This table records the band gaps calculated for 7 crystals of space group Pmm2. VASP was used with LDA throughout. Structural relaxation had been done beforehand with r2SCAN. Unlike the other columns, the mean atomic mass followed directly from the chemical formula.

```
crystal	mean atomic mass (u)	band gap (eV)
CaTi2PbO6	43.90	2.268
ZrHfNb2N4	63.94	0.000
Ti3WSi4	54.97	0.000
MgTi2PbO6	42.32	2.553
BaTi2PbO6	53.63	2.003
Si3Ge2SnC2	46.53	0.000
SrTi2PbO6	48.65	2.006
```

Crystals with a higher mean atomic mass mostly had a smaller band gap. BaTi2PbO6 and Si3Ge2SnC2 went against this. With a mean atomic mass of 53.63 u, BaTi2PbO6 exceeded Si3Ge2SnC2, at 46.53 u, yet the band gap of BaTi2PbO6 was 2.003 eV and thus larger than the 0.000 eV of Si3Ge2SnC2.